For 13 crystals of four elements, the effective electron mass, band gap and effective hole mass were calculated with PBE using GPAW 26.7.0. The results are collected in the following table. The crystal structures used in these calculations had previously been relaxed with r2SCAN.

| crystal | electron mass (mₑ) | band gap (eV) | hole mass (mₑ) |
|---|---|---|---|
| ScCdS2Cl (P2/m) | 0.30 | 1.1 | 0.525 |
| AlB2PN2 (I-4m2) | 0.36 | 1.1 | 0.399 |
| CaZrAl2O6 (P4/mmm) | 0.61 | 1.8 | 0.775 |
| Mg3Zn2CdTe6 (P31m) | 0.11 | 1.3 | 0.281 |
| Hf2SiGeO8 (Cmm2) | 0.66 | 2.9 | 2.111 |
| Y2TaNbO8 (P2) | 3.70 | 3.6 | 1.832 |
| ZrSi2GeO8 (C2/m) | 0.90 | 3.0 | 1.534 |
| CsLiAu2Cl6 (I-4m2) | 0.16 | 0.5 | 0.186 |
| ZnCd5Se5S (Cm) | 0.07 | 0.7 | 0.208 |
| Zn2Cd3HgS6 (Cm) | 0.12 | 0.9 | 0.320 |
| InCdS2Cl (P2/m) | 0.19 | 0.6 | 1.095 |
| SnPbCl2F2 (P4mm) | 0.45 | 2.6 | 1.218 |
| Zn2Cd3HgTe6 (Cm) | 0.05 | 0.4 | 0.134 |

Of the crystals in the table, Y2TaNbO8 has the largest band gap at 3.6 eV, and Zn2Cd3HgTe6 the smallest at 0.4 eV. There is a general tendency for the effective electron mass to be larger in crystals with a larger band gap. The tendency does not hold for Mg3Zn2CdTe6 and InCdS2Cl: with 1.3 eV the band gap of Mg3Zn2CdTe6 is larger than the 0.6 eV of InCdS2Cl, while the effective electron mass of Mg3Zn2CdTe6, 0.11 mₑ, is smaller than that of InCdS2Cl, 0.19 mₑ.